Using the unnamed code with PBE, we computed the mean nearest-neighbour distance, minimum optical phonon frequency and band gap of 7 crystals that contain magnesium, and the table reports the results.

| crystal | structure | mean nearest-neighbour distance (Å) | min. optical phonon at Γ (cm⁻¹) | band gap (eV) |
|---|---|---|---|---|
| CaMgGeSe3 | P-6 | 2.701 | −140.4 | 0.000 |
| MgSi2GeO7 | C2 | 1.696 | −96.0 | 3.726 |
| MgZn2PbTe4 | P-4m2 | 2.775 | 14.3 | 0.816 |
| MgCd3 | P6_3/mmc | 3.134 | 51.6 | 0.000 |
| MgAu3 | P6_3/mmc | 2.897 | 52.8 | 0.000 |
| MgAg3 | P6_3/mmc | 2.936 | 64.4 | 0.000 |
| MgRh2O4 | spinel | 2.037 | 172.3 | 1.093 |

The band gap and the mean nearest-neighbour distance broadly move in opposite directions: a larger band gap usually goes with a smaller mean nearest-neighbour distance. Compared with CaMgGeSe3, MgZn2PbTe4 has a larger band gap (0.816 eV versus 0.000 eV) but a mean nearest-neighbour distance that is larger (2.775 Å versus 2.701 Å), contrary to the general tendency. Of all entries, MgCd3 shows the largest mean nearest-neighbour distance and MgSi2GeO7 the smallest, at 3.134 Å and 1.696 Å respectively. Negative entries in the table of phonon frequencies correspond to imaginary frequencies. Their presence shows that the structure, as given, is not stable.